# Surface energy, work function, net spin moment per atom and mean nearest-neighbour distance across films with (111) faces

For 9 films with (111) faces, I give the surface energy, work function, net spin moment per atom and mean nearest-neighbour distance below. These are calculated values, obtained with PBE as implemented in GPAW.

| crystal | crystal structure | film | surface energy (J/m²) | work function (eV) | net moment per atom (μB) | mean nearest-neighbour distance (Å) |
|---|---|---|---|---|---|---|
| Ag2Ru(111) | antifluorite | 10.8 Å | 0.8 | 4.790 | 0.67 | 2.67 |
| CeB6(111) | Pm-3m | 7.1 Å | 1.6 | 4.136 | 0.07 | 1.81 |
| VPt3(111) | Cu3Au type | 4.5 Å | 1.6 | 5.439 | 0.04 | 2.55 |
| Fe3Si(111) | Cu3Au type | 4.1 Å | 1.9 | 4.793 | 1.68 | 2.48 |
| Fe3Pt(111) | Cu3Au type | 8.6 Å | 1.9 | 4.825 | 2.21 | 2.62 |
| Ni(111) | fcc | 12.2 Å | 1.9 | 5.056 | 0.67 | 2.47 |
| MnNi3(111) | Cu3Au type | 4.1 Å | 2.0 | 4.737 | 1.40 | 2.46 |
| Co(111) | fcc | 10.1 Å | 2.1 | 5.022 | 1.68 | 2.46 |
| Fe(111) | bcc | 9.0 Å | 2.8 | 3.912 | 2.46 | 2.41 |

The net spin moment per atom is largest for Fe(111) and smallest for VPt3(111), at 2.46 μB and 0.04 μB respectively. As a rule, the net spin moment per atom is larger where the surface energy is higher, with some exceptions. Compare MnNi3(111) with Fe3Pt(111): MnNi3(111) has the higher surface energy (2.0 J/m² versus 1.9 J/m²), but a net spin moment per atom (1.40 μB) that is smaller than that of Fe3Pt(111) (2.21 μB). Mean net spin moment per atom: 2.12 μB for the 3 crystals that contain iron, 0.76 μB for all others.